### Formation energy and electron mean free path at 300 K of crystals of space group P2

Here are 8 crystals of space group P2, and for each one we've got the formation energy and electron mean free path at 300 K, computed with r2SCAN using the unnamed plane-wave code.

```
crystal,formation energy (eV/atom),electron mean free path at 300 K (nm)
ZrTaNbSi6,-0.502,16.3
HfTiWSi6,-0.422,14.7
ZrTiTaSi6,-0.484,13.9
ZrTiWSi6,-0.425,13.9
ZrTaVSi6,-0.435,13.6
ZrTaMoSi6,-0.446,7.6
TiNbWSi6,-0.456,7.5
TiVWSi6,-0.430,6.5
```

The range of formation energy runs from −0.502 eV/atom for ZrTaNbSi6 up to −0.422 eV/atom for HfTiWSi6. Sorting by formation energy doesn't put electron mean free path at 300 K in any recognisable order here. Averaged over the 4 crystals that contain tantalum, formation energy comes to −0.467 eV/atom. For all the others it's −0.433 eV/atom.